Computed maximum gap near the Fermi level and maximum atomic spin moment for a set of point defects in crystals that contain oxygen

In the table, 11 point defects in crystals that contain oxygen are listed together with their maximum gap near the Fermi level and maximum atomic spin moment, obtained from vdW-DF-C09 calculations performed in SIESTA. These calculations start from structures relaxed with a different method, PBEsol.

```
crystal,crystal structure,defect,max. gap near the Fermi level (eV),max. spin moment of an atom (μB)
Mg2TiSiO6,R3,"Bi-doped, cell of 40 atoms",1.44,0.17
Na2WO4,spinel,"W vacancy, cell of 55 atoms",2.19,1.45
Al2H2SO3,–,"Al vacancy (4-fold site), sheet, cell of 31 atoms",2.59,0.29
TiPbBi2O6,R3,"Li interstitial, cell of 31 atoms",0.86,0.29
SiO2,P3_221,"B-doped, cell of 27 atoms",5.60,0.21
La2ScAlO6,R-3,"Ti-doped, cell of 40 atoms",3.72,0.69
SrLaAlO4,I4mm,"N-doped, cell of 35 atoms",2.27,0.78
AlIn3O6,R3,"Al vacancy, cell of 39 atoms",1.66,0.34
TiSiN2O,Cc,"N vacancy (next to 2 Si and 1 Ti), cell of 29 atoms",1.62,0.43
LaTaO4,C2/c,"La vacancy, cell of 23 atoms",3.04,0.60
LiAlO2,R-3m,"Pb-doped, +1% biaxial strain in the (0001) plane, cell of 52 atoms",3.32,0.25
```

No tendency linking the maximum gap near the Fermi level to the maximum atomic spin moment could be identified from these data.